This table brings together 9 point defects in crystals that contain nitrogen and reports their change in volume per atom and distance to the site's neighbours, which we compute with PET-OMat-S in UPET.

```
crystal    crystal structure                      defect  change in volume (%)  mean distance to neighbours (Å)
Si2N2O                Cmc2_1                      25% Ga                  6.73                            1.894
GaAlN2                  P3m1                    16.7% Ge                  1.10                            1.975
SiC2N4                 Pn-3m                    12.5% Sn                 −0.70                            2.015
YAlGaN3                   Cm  Zn-doped, cell of 36 atoms                  1.04                            2.058
Ga6PN5                  P3m1                       20% O                  3.51                            2.059
Y3Al2InN6               P31m                     5.56% O                 −0.19                            2.213
HfTiCN                P4/mmm   V-doped, cell of 32 atoms                 −0.49                            2.227
ZrHf4N5               I4/mmm                       20% O                 −0.08                            2.288
Zr4C3N                  R-3m                     16.7% B                  1.37                            2.417
```

The distance to the site's neighbours ranges from 1.894 Å for Si2N2O with 25% Ga to 2.417 Å for Zr4C3N with 16.7% B. The distance to the site's neighbours varies from crystal to crystal without any evident link to the change in volume per atom. The 3 crystals that contain gallium have a mean distance to the site's neighbours of 2.031 Å, the others one of 2.176 Å.